Unnamed-code calculations with PBEsol give the basal-plane Drude plasma energy and density listed here for 9 crystals of space group R3m that contain carbon.

\begin{tabular}{lrr}
\hline
crystal & basal-plane Drude plasma energy (eV) & density (g/cm³) \\
\hline
TiNbC & 4.274 & 6.34 \\
WGeC2 & 4.067 & 9.40 \\
Ti2CN & 4.212 & 4.13 \\
TiTaC & 4.315 & 10.06 \\
Nb2GaC & 5.363 & 7.85 \\
HfNbC & 4.288 & 10.57 \\
TiWMoC2 & 3.781 & 10.22 \\
Hf2PC & 3.378 & 8.78 \\
ZrNbC & 4.321 & 7.15 \\
\hline
\end{tabular}

The density is highest for HfNbC, at 10.57 g/cm³, and lowest for Ti2CN, at 4.13 g/cm³. The basal-plane Drude plasma energy does not follow the density in any clear way here. Going down the group, the density increases at every step: TiNbC 6.34 g/cm³, ZrNbC 7.15 g/cm³, HfNbC 10.57 g/cm³.